Substitution energy, distance to the site's neighbours and change in volume per atom across chlorine-doped crystals that contain sulfur

This data set contains 11 chlorine-doped crystals that contain sulfur. For each, UPET with PET-OMat-S+D3(BJ) provides the calculated substitution energy, distance to the site's neighbours and change in volume per atom.

```
crystal      crystal structure                      defect  substitution energy (eV)  mean distance to neighbours (Å)  change in volume (%)
Zr2SeS3                   P3m1  Cl-doped, cell of 24 atoms                     −0.57                           2.6779                 −0.51
HfSn2SeS5                 P3m1  Cl-doped, cell of 36 atoms                     −1.07                           2.7424                 −1.12
Hf2TiSe3S3                P3m1  Cl-doped, cell of 36 atoms                     −1.09                           2.5960                 −0.02
Hf2Sn2Se5S3                 Pm  Cl-doped, cell of 24 atoms                     −1.40                           2.7473                  0.30
ZrHfS4                   P-3m1  Cl-doped, cell of 24 atoms                     −0.63                           2.6635                 −0.64
TiSn2Se5S                 P3m1  Cl-doped, cell of 36 atoms                     −0.96                           2.7589                 −0.47
Zn2SeS                  P6_3mc  Cl-doped, cell of 32 atoms                      0.73                           2.5865                  1.27
ZrTiSeS3                  P3m1  Cl-doped, cell of 24 atoms                     −1.14                           2.5712                 −0.30
WS2                        R3m  Cl-doped, cell of 48 atoms                      0.71                           2.4804                  0.12
Li3PSeS3                    Cm  Cl-doped, cell of 64 atoms                     −0.87                           2.4276                  0.18
Sb2Te2S                    R3m  Cl-doped, cell of 35 atoms                     −0.86                           2.9908                  1.64
```

The distance to the site's neighbours and the substitution energy show no clear relation in this table. With distances to the site's neighbours of 2.5865 Å and 2.5712 Å, Cl-doped Zn2SeS and Cl-doped ZrTiSeS3 are almost alike in this respect. Their substitution energies, 0.73 eV and −1.14 eV, are not. All defects are neutral. Their energies assume that atoms are exchanged with the pure elements.